This table holds the distance to the site's neighbours and change in volume per atom that I calculated for 19 point defects in crystals that contain mercury. The calculations were done with PBEsol in the unnamed plane-wave code.

```
crystal,crystal structure,defect,mean distance to neighbours (Å),change in volume (%)
LaHg,P4/mmm,"6.25% Cd, +3% biaxial strain in the (001) plane",3.5591,0.327
Ac4LiHgGe2,R-3m,25% Ba,3.3917,1.708
LiHg3,P6_3/mmc,"25% Mg, +1.2% biaxial strain in the (0001) plane",3.0836,1.220
Cd4Hg2SeS5,Cm,"Cl-doped, cell of 36 atoms",2.8270,1.867
GaCuHg2Te4,I-4,"Mg-doped, cell of 40 atoms",2.7746,2.080
CdHg2Se2S,Cmc2_1,"Te-doped, cell of 36 atoms",2.7673,1.853
Hg2SiGeP4,I-4,"Te-doped, cell of 40 atoms",2.7522,2.675
Ga2HgSe4,I-4,5% Bi,2.7444,1.581
MgHg3Te4,I-42m,"Sb-doped, cell of 32 atoms",2.7360,-0.395
CdHg4Te5,I-4m2,"Ag-doped, cell of 30 atoms",2.7273,-1.141
MgCd2Hg2Te5,I-4m2,"Sb-doped, cell of 30 atoms",2.7263,-0.307
Cd3Hg3Te5S,Cm,"Cu-doped, cell of 36 atoms",2.5056,-2.262
ZnHg3Se2S2,Pmm2,"As-doped, cell of 32 atoms",2.4965,-0.340
MgCdHgTe3,P3m1,"P-doped, cell of 48 atoms",2.4676,-1.536
HgSe,zinc blende,6.25% Al,2.4403,-0.584
Na4HgP2,R-3m,"Si-doped, cell of 28 atoms",2.4107,1.204
Zn3HgS4,Pm,"P-doped, +2% biaxial strain in the (010) plane, cell of 32 atoms",2.3117,-0.493
HgS,zinc blende,"N-doped, cell of 32 atoms",2.1762,-2.906
CaHgSO,P6_3mc,"Sc-doped, +1.6% biaxial strain in the (0001) plane, cell of 32 atoms",2.0321,-0.302
```

Of all the crystals, Te-doped Hg2SiGeP4 has the largest change in volume per atom, at 2.675 %, and N-doped HgS has the smallest, at -2.906 %. In most cases I see a larger change in volume per atom go along with a larger distance to the site's neighbours.

An exception is Cu-doped Cd3Hg3Te5S: its distance to the site's neighbours (2.5056 Å) is larger than that of Sc-doped CaHgSO (2.0321 Å), yet its change in volume per atom (-2.262 %) is smaller than that of Sc-doped CaHgSO (-0.302 %). A pair with similar distance to the site's neighbours but distinct change in volume per atom is Mg-doped GaCuHg2Te4 (2.7746 Å, 2.080 %) and Sb-doped MgCd2Hg2Te5 (2.7263 Å, -0.307 %).